## Results for crystals of space group F-43m: shear modulus, minimum optical phonon frequency, formation energy and elastic constant C11

For 14 crystals of space group F-43m, the shear modulus, minimum optical phonon frequency, formation energy and elastic constant C11 were computed at the PBEsol level in VASP and are listed here.

| crystal | shear modulus (GPa) | min. optical phonon at Γ (cm⁻¹) | formation energy (eV/atom) | C11 (GPa) |
|---|---|---|---|---|
| TiCu4Ag | 70.2 | 93 | -0.05 | 235 |
| TiCu4Ru | 51.8 | 93 | -0.02 | 309 |
| TaAlCuPt | 36.7 | 110 | -0.41 | 220 |
| LiZnPtSn | 29.3 | 121 | -0.53 | 121 |
| Li2TlCd | 18.6 | 109 | -0.27 | 46 |
| SiGeO4 | 41.0 | -126 | -2.22 | 160 |
| CsNaGeBr6 | 5.4 | -30 | -1.09 | 27 |
| Li2AgSn | 27.0 | 127 | -0.41 | 68 |
| TaRhWMo | 83.1 | 113 | -0.04 | 342 |
| CaMgAl4O8 | 66.9 | 237 | -3.05 | 226 |
| Li2AgGe | 33.0 | 143 | -0.34 | 77 |
| Na2GaIn | 13.6 | 109 | -0.09 | 39 |
| Li2AgPb | 19.5 | 110 | -0.29 | 55 |
| Li2ZnGe | 44.0 | 170 | -0.34 | 87 |

At the top of the range for elastic constant C11 was TaRhWMo with 342 GPa. At the bottom was CsNaGeBr6 with 27 GPa. In most cases, the crystals with the higher shear modulus also showed the higher elastic constant C11. Comparing Li2ZnGe with TaAlCuPt gave an exception. Li2ZnGe had a higher shear modulus, 44.0 GPa against 36.7 GPa, and still an elastic constant C11 that was lower, 87 GPa against 220 GPa. The elastic constant C11 fell steadily along Li2AgGe 77 GPa, Li2AgSn 68 GPa, Li2AgPb 55 GPa, a series in which one element was replaced by the next one down its group. The mean elastic constant C11 was 255 GPa among the 3 crystals that contain copper and 113 GPa among the rest. In the phonon table, negative frequencies stood for imaginary ones, which meant that the structure was not stable in this form. The calculations did not establish that every crystal here can be made. Several are so far only on paper.